What follows are the calculated degree of spin polarisation near the Fermi level and maximum atomic spin moment of 15 crystals that contain arsenic. The method was WC, and the program was FLEUR MaX-R8.1. The crystal structures were relaxed beforehand with PBEsol. The mean atomic mass comes from the formula alone, not from the calculations.

\begin{tabular}{lrrrr}
\hline
crystal & structure & mean atomic mass (u) & degree of spin polarisation (\%) & max. spin moment of an atom (μB) \\
\hline
SrMn2As2 & P-3m1 & 69.5 & 0.49 & 2.29 \\
MnWAsP & P3m1 & 86.2 & 1.87 & 1.86 \\
MnMoAsP & P3m1 & 64.2 & 3.41 & 1.81 \\
CrRuAs2 & Pmc2\_1 & 75.7 & 5.26 & 1.99 \\
CrAs2O6 & P-31m & 33.1 & 8.75 & 2.39 \\
MnAs & NiAs type & 64.9 & 16.20 & 2.50 \\
VMnAs2 & P-3m1 & 63.9 & 18.22 & 2.39 \\
BaCo2As2 & I4/mmm & 81.0 & 28.15 & 0.36 \\
FeAs & NiAs type & 65.4 & 31.24 & 0.88 \\
VNiAs2 & Pmn2\_1 & 64.9 & 31.86 & 0.70 \\
Co2As & P4/nmm & 64.3 & 56.61 & 0.56 \\
Fe2As & P4/nmm & 62.2 & 73.04 & 2.23 \\
CePdAs & P6\_3/mmc & 107.2 & 89.90 & 0.80 \\
EuZn2AsP & P3m1 & 77.7 & 93.88 & 6.72 \\
PrAs & rock salt & 107.9 & 98.34 & 1.91 \\
\hline
\end{tabular}

PrAs has the highest degree of spin polarisation near the Fermi level in the table. The lowest belongs to SrMn2As2. In this table, the mean atomic mass and the degree of spin polarisation near the Fermi level show no clear relation.